Films that contain titanium: work function and density of states near the Fermi level

Listed are 9 films that contain titanium with their work function and density of states near the Fermi level, as calculated with PW91 in VASP 6.6.1. Before these calculations, the structures were relaxed with PBEsol.

| crystal | crystal structure | film | work function (eV) | DOS within 0.2 eV of the Fermi level (states/eV per atom) |
|---|---|---|---|---|
| MgTi(110) | CsCl type | 14.1 Å | 3.62 | 1.385 |
| TiNi2Si3(001) | – | 8 Å, Ti at the surface | 3.78 | 0.783 |
| HfTiN2(010) | Pmmn | 8.8 Å | 2.41 | 0.445 |
| HfTiC2(110) | P4/mmm | 8.9 Å | 4.05 | 0.173 |
| TiCd(100) | P4/nmm | 8.6 Å | 3.84 | 1.073 |
| TiW2(11-20) | CdI2 type | 11.1 Å | 4.64 | 1.052 |
| TiCuRu2(110) | P4/mmm | 8.7 Å | 4.51 | 1.139 |
| TiSi(010) | Cmmm | 4.1 Å | 3.65 | 0.508 |
| TiNbGe2(010) | Cmmm | 9.4 Å | 3.78 | 0.676 |

MgTi(110) has the highest density of states near the Fermi level in the table, at 1.385 states/eV per atom, and HfTiC2(110) the lowest, at 0.173 states/eV per atom. Here density of states near the Fermi level gives no clear indication of work function.